Calculated values of minimum direct gaps across crystals that contain gallium

We compute the minimum direct gaps of 6 crystals that contain gallium with PBEsol, using Quantum ESPRESSO, and collect the results in the table below. We relax all crystal structures with PBE before these calculations. We derive the mean atomic mass from each formula, independently of the calculations.

| crystal | structure | minimum direct gap (eV) | mean atomic mass (u) |
|---|---|---|---|
| VGaO4 | Pmc2_1 | 1.4 | 30.8 |
| AlGa4P5 | Cm | 1.7 | 46.1 |
| AlGa5P6 | P3m1 | 1.5 | 46.8 |
| GaInP2 | P3m1 | 0.4 | 61.6 |
| GaInP2 | Pmn2_1 | 0.7 | 61.6 |
| Al2GaSb2As | Pm | 0.3 | 73.7 |

AlGa4P5 has the largest minimum direct gap in the table (1.7 eV), and Al2GaSb2As has the smallest minimum direct gap (0.3 eV). The minimum direct gap and the mean atomic mass run in opposite directions: where the minimum direct gap is larger, the mean atomic mass is usually lower. AlGa4P5 and VGaO4 illustrate a departure: the minimum direct gap is 1.7 eV for AlGa4P5 and 1.4 eV for VGaO4, but the mean atomic mass of AlGa4P5 (46.1 u) is higher than that of VGaO4 (30.8 u).